Crystals that contain oxygen: density and mean nearest-neighbour distance

Below you will find 7 crystals that contain oxygen, together with their density and mean nearest-neighbour distance. These numbers were calculated using MACE 0.3.16 and MACE-MPA-0. Only the mean atomic mass column was not calculated in this way: it is taken from the formula.

| crystal | structure | density (g/cm³) | mean atomic mass (u) | mean nearest-neighbour distance (Å) |
|---|---|---|---|---|
| ZnPt3O6 | Cmmm | 10.678 | 74.7 | 2.04 |
| ZrNbPb2O6 | Pmm2 | 7.783 | 69.5 | 2.11 |
| CaLi4Ta4PbO14 | Cmmm | 6.873 | 51.0 | 2.05 |
| Ti3WO8 | C222 | 5.130 | 38.0 | 1.97 |
| Si2Sn2SO7 | Cm | 4.535 | 36.5 | 1.75 |
| Y3Al2GaO9 | P-3m1 | 5.574 | 35.6 | 2.00 |
| B6O | R-3m | 2.648 | 11.6 | 1.57 |

The largest mean nearest-neighbour distance in this table is that of ZrNbPb2O6, 2.11 Å, while the smallest is that of B6O, 1.57 Å. As a rule, crystals with a higher density also have a larger mean nearest-neighbour distance, though there are exceptions. Compare ZnPt3O6 with ZrNbPb2O6. Although ZnPt3O6 has the higher density of the two (10.678 g/cm³ and 7.783 g/cm³), its mean nearest-neighbour distance of 2.04 Å is smaller than the 2.11 Å of ZrNbPb2O6.